## Table of density and mean nearest-neighbour distance for crystals that contain germanium

The table lists the density and mean nearest-neighbour distance of 10 crystals that contain germanium, calculated with r2SCAN in VASP. Mean atomic masses are taken from the formulas, not from the calculations.

```
crystal	structure	density (g/cm³)	mean atomic mass (u)	mean nearest-neighbour distance (Å)
GeClF	P4/nmm	4.086	42.36	2.498
Si4GeSnC4	P3m1	4.424	35.17	1.938
Zn2Ge2AsP3	C2	4.493	55.48	2.352
SiGe7	P3m1	4.965	67.06	2.436
In2GeTe2S2	Imm2	5.623	88.80	2.593
GeSnC2	P3m1	6.136	53.84	1.971
Ge4SnPb	P3m1	6.136	102.74	2.572
GeSn3O8	Cmmm	6.770	46.40	1.969
LaFe2Ge2	I4/mmm	7.668	79.17	2.510
NiPd5Ge3	Amm2	10.254	89.85	2.463
```

Mean atomic mass and mean nearest-neighbour distance tend to rise together, with a higher mean atomic mass mostly paired with a larger mean nearest-neighbour distance. Against this tendency, Zn2Ge2AsP3 has a higher mean atomic mass than GeClF (55.48 u against 42.36 u) and yet a smaller mean nearest-neighbour distance (2.352 Å against 2.498 Å). In2GeTe2S2 has the largest mean nearest-neighbour distance, 2.593 Å, and Si4GeSnC4 the smallest, 1.938 Å.